# Crystals that contain niobium, minimum optical phonon frequency and minimum direct gap

Listed below are the minimum optical phonon frequency and minimum direct gap of 10 crystals that contain niobium, as calculated with PBE in CP2K. Keep in mind that the mean atomic mass comes from the chemical formula, not from the calculations.

| crystal | min. optical phonon at Γ (cm⁻¹) | minimum direct gap (eV) | mean atomic mass (u) |
|---|---|---|---|
| RbNbN2 (R-3m) | −207.91 | 1.236 | 51.6 |
| K3Ta2NbO9 (P4/mmm) | −204.39 | 2.154 | 47.7 |
| Na2TaNbO6 (P4/mmm) | −167.59 | 1.956 | 41.6 |
| KNbSe3 (R3m) | 43.69 | 0.604 | 73.8 |
| YTi2NbO8 (I-4) | 60.95 | 2.347 | 33.8 |
| YNbSN2 (P-6m2) | 69.25 | 0.442 | 48.4 |
| KNbS3 (R3m) | 90.02 | 1.325 | 45.6 |
| LuNbSi2O8 (I-4m2) | 115.58 | 2.677 | 37.7 |
| Li2NbVO6 (R3) | 150.02 | 2.726 | 25.4 |
| NbN (I4_1md) | 212.13 | 0.658 | 53.5 |

Of all crystals here, RbNbN2 comes out with the lowest minimum optical phonon frequency, −207.91 cm⁻¹. At the other end is NbN, with 212.13 cm⁻¹. The mean atomic mass does not follow the minimum optical phonon frequency in any clear way in this set. In this table, imaginary phonon frequencies are listed as negative values. If you see one, the structure is not stable in the form it was computed in.